### Calculated formation energy and band gap of crystals of space group I-42m

For 9 crystals of space group I-42m, the formation energy and band gap were obtained from LDA calculations carried out with CP2K, and the results are collected in the following table.

| crystal | formation energy (eV/atom) | band gap (eV) |
|---|---|---|
| Cs2HgSnTe4 | −0.6053 | 0.5 |
| Al2SnPbO6 | −2.2540 | 0.4 |
| KLaSn2O6 | −2.3247 | 1.8 |
| ScTi2AgO6 | −2.9007 | 1.5 |
| ZrAl2PbO6 | −2.8890 | 1.8 |
| AlIn3Se4 | −0.5367 | 0.0 |
| AlGaIn2Sb4 | −0.1317 | 0.2 |
| Cu2HgSiTe4 | −0.0744 | 0.1 |
| Cu2HgSnSe4 | −0.2514 | 0.0 |

The formation energy is highest for Cu2HgSiTe4, with −0.0744 eV/atom, and lowest for ScTi2AgO6, with −2.9007 eV/atom. A higher formation energy is usually accompanied by a smaller band gap in this table. An exception is AlGaIn2Sb4 compared with AlIn3Se4. Its formation energy is higher: −0.1317 eV/atom versus −0.5367 eV/atom. Its band gap is larger: 0.2 eV versus 0.0 eV. Averaged over the 4 crystals that contain oxygen, the formation energy is −2.5921 eV/atom. For the remaining crystals the average is −0.3199 eV/atom.